Calculated electronic permittivity, static permittivity and birefringence of crystals that contain oxygen

The electronic permittivity, static permittivity and birefringence of 12 crystals that contain oxygen were calculated with r2SCAN+D4 in the unnamed plane-wave code and are listed below. The mean atomic mass is not a calculated result. It follows from the formula.

```
crystal	structure	electronic relative permittivity	static relative permittivity	mean atomic mass (u)	birefringence, extraordinary less ordinary index
SrO	rock salt	3.52	16.7	52	0.000
La2AlInO6	R-3	4.42	29.9	52	-0.075
AlAgO2	R-3m	5.32	10.1	42	-0.111
SrCaO2	P4/mmm	3.53	23.9	40	0.001
La2O3	P-3m1	4.46	25.4	65	-0.026
Mg2ZnO3	P-3m1	3.45	13.2	27	-0.017
Be4SO3	P-43m	3.66	9.2	15	0.000
Ca2CdO3	P-3m1	3.99	14.5	40	-0.033
ZnO2	Pa-3	3.79	9.7	32	0.000
SiO2	Pa-3	3.72	14.1	20	0.000
Ca2SiO4	I4/mmm	3.50	14.5	25	0.006
Al4CN2O	I-42m	4.61	9.1	20	-0.014
```

The highest birefringence belongs to Ca2SiO4, at 0.006. The lowest belongs to AlAgO2, at -0.111. Electronic permittivity and birefringence mostly run opposite: a higher electronic permittivity usually means a lower birefringence. Counterexample: Be4SO3 and Mg2ZnO3. Electronic permittivity: 3.66 and 3.45. Birefringence: 0.000 and -0.017. So Be4SO3 has the higher electronic permittivity and yet the higher birefringence. Mean birefringence: -0.067 for the 3 crystals that contain aluminium, -0.008 for the rest.